### Niobium-doped crystals and their calculated distance to the site's neighbours, change in volume per atom and substitution energy

Each row is one of 10 niobium-doped crystals, and the columns give the distance to the site's neighbours, change in volume per atom and substitution energy. The numbers are calculated, using MACE-MPA-0 as implemented in MACE.

| crystal | crystal structure | defect | mean distance to neighbours (Å) | change in volume (%) | substitution energy (eV) |
|---|---|---|---|---|---|
| Hf3C2N | I4/mmm | Nb-doped, cell of 30 atoms | 2.292 | -0.318 | 1.638 |
| Ta3SiGe5 | C2 | Nb-doped, cell of 27 atoms | 2.780 | 0.112 | -0.351 |
| Ba2ZrSnO6 | P4/mmm | Nb-doped, cell of 40 atoms | 2.040 | -0.718 | 1.406 |
| ZnGeAs2 | I-42d | Nb-doped, cell of 40 atoms | 2.504 | 0.693 | 0.409 |
| Ti4Co4SbAs3 | P-43m | Nb-doped, cell of 24 atoms | 2.484 | 0.581 | 0.998 |
| Ti3AlC | Pm-3m | Nb-doped, cell of 40 atoms | 2.128 | 0.347 | 0.490 |
| SrTiO3 | cubic perovskite | Nb-doped, cell of 35 atoms | 2.006 | 1.791 | 1.129 |
| ZrHf3O8 | Pmm2 | Nb-doped, cell of 24 atoms | 1.946 | -0.273 | 2.922 |
| TiSi | Cmmm | Nb-doped, cell of 32 atoms | 2.803 | 1.329 | 0.389 |
| WMoSi4 | P4/mmm | Nb-doped, cell of 24 atoms | 2.647 | 0.666 | -0.403 |

- As a rough pattern, crystals with a larger distance to the site's neighbours tend to have a lower substitution energy, though not every pair follows it.
- One pair that breaks the pattern is Nb-doped Hf3C2N and Nb-doped SrTiO3. The distance to the site's neighbours of Nb-doped Hf3C2N is 2.292 Å and that of Nb-doped SrTiO3 is 2.006 Å, yet the substitution energy of Nb-doped Hf3C2N, 1.638 eV, is higher than the 1.129 eV of Nb-doped SrTiO3.
- Nb-doped TiSi and Nb-doped WMoSi4 break the pattern too. Nb-doped TiSi has the larger distance to the site's neighbours of the two (2.803 Å against 2.647 Å), but its substitution energy of 0.389 eV is higher than the -0.403 eV of Nb-doped WMoSi4.
- Of all the crystals here, Nb-doped TiSi has the largest distance to the site's neighbours, at 2.803 Å, and Nb-doped ZrHf3O8 has the smallest, at 1.946 Å.

All defects here are neutral. Their energies assume that atoms are exchanged with the pure elements.